## Table of maximum zone-centre phonon frequency without LO shift, volume per atom and minimum optical phonon frequency for crystals of space group Fm-3m that contain bismuth

Below are 11 crystals of space group Fm-3m that contain bismuth with their maximum zone-centre phonon frequency without LO shift, volume per atom and minimum optical phonon frequency. The values come from PBEsol calculations in the unnamed code.

| crystal | max. phonon at Γ, no LO shift (cm⁻¹) | volume per atom (Å³) | min. optical phonon at Γ (cm⁻¹) |
|---|---|---|---|
| Cs2CuBiCl6 | 268.2 | 27.84 | 44.3 |
| Li3Bi | 320.2 | 18.39 | 166.7 |
| Ca6SnBiN2 | 392.6 | 22.67 | 81.1 |
| Au3Bi | 84.9 | 19.97 | 57.0 |
| Ba2TaBiO6 | 803.8 | 15.74 | -143.0 |
| K2TaBiO6 | 822.5 | 13.51 | 68.2 |
| Ca6PbBiN2 | 387.7 | 22.83 | 70.1 |
| Ca6BiSbN2 | 417.1 | 22.44 | 84.1 |
| Na3Bi | 155.9 | 27.46 | 77.4 |
| Ca6SiBiN2 | 412.8 | 22.00 | 64.2 |
| Ba2FeBiO6 | 597.6 | 14.00 | 56.9 |

The largest volume per atom belongs to Cs2CuBiCl6 (27.84 Å³) and the smallest to K2TaBiO6 (13.51 Å³). Crystals with a higher maximum zone-centre phonon frequency without LO shift mostly have a smaller volume per atom. Ca6PbBiN2 and Au3Bi go against this: Ca6PbBiN2 has the higher maximum zone-centre phonon frequency without LO shift (387.7 cm⁻¹ against 84.9 cm⁻¹), yet its volume per atom is larger (22.83 Å³ against 19.97 Å³).

In the table of phonon frequencies, a negative entry denotes an imaginary frequency, and this indicates that the structure is not stable in this form.